Crystals that contain selenium compared by minimum direct gap, maximum zone-centre phonon frequency without LO shift and density

The table below gives the calculated minimum direct gap, maximum zone-centre phonon frequency without LO shift and density of 10 crystals that contain selenium, obtained with HSE06+D3(BJ) in the unnamed plane-wave code.

\begin{tabular}{lrrr}
\hline
crystal & minimum direct gap (eV) & max. phonon at Γ, no LO shift (cm⁻¹) & density (g/cm³) \\
\hline
HgSe (P3\_221) & 1.33 & 225.8 & 9.32 \\
In2Se3 (Cmc2\_1) & 1.56 & 248.3 & 5.96 \\
Zn2SiGeSe6 (R3) & 1.14 & 382.7 & 5.67 \\
Ga4Te3Se (Pm) & 1.04 & 301.3 & 5.59 \\
GaSe (C2/m) & 2.10 & 321.2 & 5.24 \\
La2SeCl2F2 (R-3m) & 3.67 & 330.9 & 5.08 \\
GaInSeS2 (Cmc2\_1) & 2.62 & 400.5 & 4.85 \\
SeO2 (Aea2) & 3.58 & 975.3 & 3.81 \\
PH2SeC8F3 (P-1) & 2.17 & 3251.8 & 2.30 \\
H3SeC4 (P2\_1/c) & 3.30 & 3261.0 & 2.26 \\
\hline
\end{tabular}

Of these crystals, HgSe has the highest density, at 9.32 g/cm³, whilst H3SeC4 has the lowest density, at 2.26 g/cm³. Crystals with a higher density tend to have a lower maximum zone-centre phonon frequency without LO shift. One exception is Zn2SiGeSe6, whose density of 5.67 g/cm³ is higher than the 5.24 g/cm³ of GaSe, whilst its maximum zone-centre phonon frequency without LO shift, 382.7 cm⁻¹, is higher than 321.2 cm⁻¹.